Ran 6 crystals of space group P-4m2 that contain sulfur in VASP with G0W0@PBE. The table lists the resulting band gaps. Geometry came from an earlier relaxation with PBE+D3(BJ), not with the method used here. The mean atomic mass column comes from the formula, not from the calculations.

| crystal | mean atomic mass (u) | band gap (eV) |
|---|---|---|
| SiPbS4 | 60.59 | 1.3 |
| SiSnS4 | 45.84 | 2.5 |
| SiGeS4 | 38.16 | 2.6 |
| LiGaS2 | 35.20 | 2.7 |
| TiSiS4 | 34.03 | 2.1 |
| LiAlS2 | 24.51 | 4.1 |

Mean atomic mass and band gap tend to move in opposite directions here. There are exceptions. SiGeS4 and TiSiS4 go against this. Mean atomic mass: 38.16 u for SiGeS4, 34.03 u for TiSiS4. Band gap: 2.6 eV for SiGeS4, 2.1 eV for TiSiS4. So SiGeS4 has the higher mean atomic mass but the larger band gap. Band gap runs from 1.3 eV for SiPbS4 up to 4.1 eV for LiAlS2. Series with one element swapped down its group: SiGeS4 2.6 eV, SiSnS4 2.5 eV, SiPbS4 1.3 eV. Each step lowers band gap.